# Computed minimum direct gap and mean nearest-neighbour distance of crystals of three elements

The values of minimum direct gap and mean nearest-neighbour distance in the table come from r2SCAN+SOC calculations in the unnamed plane-wave code on 6 crystals of three elements. We derive the mean atomic mass from the formula, not from the calculations.

| crystal | structure | minimum direct gap (eV) | mean nearest-neighbour distance (Å) | mean atomic mass (u) |
|---|---|---|---|---|
| Li2HfF6 | P-31m | 8.3 | 2.006 | 34 |
| ZnSiP2 | I-42d | 1.6 | 2.283 | 39 |
| GaAlP2 | P3m1 | 2.0 | 2.364 | 40 |
| LaAlO3 | R-3c | 4.4 | 2.027 | 43 |
| GaAlAs2 | P3m1 | 1.2 | 2.454 | 62 |
| GaAlSb2 | P3m1 | 0.4 | 2.662 | 85 |

- Of all entries, GaAlSb2 has the largest mean nearest-neighbour distance, at 2.662 Å, and Li2HfF6 has the smallest, at 2.006 Å.
- Crystals with a larger minimum direct gap mostly have a smaller mean nearest-neighbour distance.
- GaAlP2 and ZnSiP2 run against this tendency: GaAlP2 has the larger minimum direct gap of the two (2.0 eV against 1.6 eV), yet its mean nearest-neighbour distance, 2.364 Å, is larger than that of ZnSiP2, 2.283 Å.
- Replacing the element by the next one down its group, as in GaAlP2 2.364 Å, GaAlAs2 2.454 Å, GaAlSb2 2.662 Å, increases the mean nearest-neighbour distance each time.